Lattice parameter a, formation energy and density of crystals of space group Pm that contain hydrogen

This table lists lattice parameter a, formation energy and density for 9 crystals of space group Pm that contain hydrogen, all calculated with PBE in GPAW 26.7.0.

| crystal | a (Å) | formation energy (eV/atom) | density (g/cm³) |
|---|---|---|---|
| Li2SbH2Cl | 4.758 | −0.5510 | 2.513 |
| KLiTe2H2 | 4.799 | −0.4390 | 2.911 |
| KNaTe2H2 | 4.659 | −0.4248 | 3.058 |
| ZrTiH2 | 5.713 | −0.3718 | 5.074 |
| Zr2HfTi3H6 | 5.690 | −0.3652 | 6.155 |
| ZrHf2Ti3H6 | 5.665 | −0.3592 | 7.251 |
| HfTiH2 | 5.651 | −0.3552 | 8.363 |
| Ca2ZnGe3H2 | 4.774 | −0.3500 | 4.245 |
| KCuTe2H2 | 4.821 | −0.1739 | 3.576 |

Roughly speaking, crystals with a higher density tend to have a larger lattice parameter a too. It doesn't hold for HfTiH2 compared with ZrTiH2. Its density is higher (8.363 g/cm³ against 5.074 g/cm³), yet its lattice parameter a, at 5.651 Å, is smaller than that of ZrTiH2, at 5.713 Å. Of all the crystals listed, ZrTiH2 comes out with the largest lattice parameter a, 5.713 Å, while KNaTe2H2 has the smallest, 4.659 Å. The 4 crystals that contain titanium have a mean lattice parameter a of 5.680 Å, the rest 4.762 Å.